**Project table of films that contain oxygen with electron affinity and ionisation energy**

The table below lists the electron affinity and ionisation energy of 6 films that contain oxygen, all calculated with HSE06@PBE in GPAW 26.7.0. We did not relax the structures again here. They come from an earlier relaxation with r2SCAN.

| crystal | crystal structure | film | electron affinity (eV) | ionisation energy (eV) |
|---|---|---|---|---|
| AgReO4(001) | I4_1/a | 5.7 Å | 4.674 | 8.40 |
| MgO(10-10) | wurtzite | 11.4 Å | 2.225 | 6.73 |
| Li2TaNbO6(11-20) | R-3 | 5.2 Å | 2.695 | 8.08 |
| NaNO2(010) | Imm2 | 8.1 Å | 3.774 | 7.51 |
| ZrO2(010) | P2_1/c | 5.2 Å | 1.375 | 5.04 |
| Ga2O3(0001) | R-3c | 9.0 Å | 3.443 | 7.98 |

- No crystal in the table has an electron affinity above that of AgReO4(001) (4.674 eV) or below that of ZrO2(010) (1.375 eV).
- The electron affinity and the ionisation energy mostly rise together here, with a few crystals out of step.
- For NaNO2(010) and Li2TaNbO6(11-20) the rule breaks down. The electron affinity is 3.774 eV for NaNO2(010) and 2.695 eV for Li2TaNbO6(11-20), while the ionisation energy is 7.51 eV for NaNO2(010) and 8.08 eV for Li2TaNbO6(11-20), so the ionisation energy of NaNO2(010) is lower.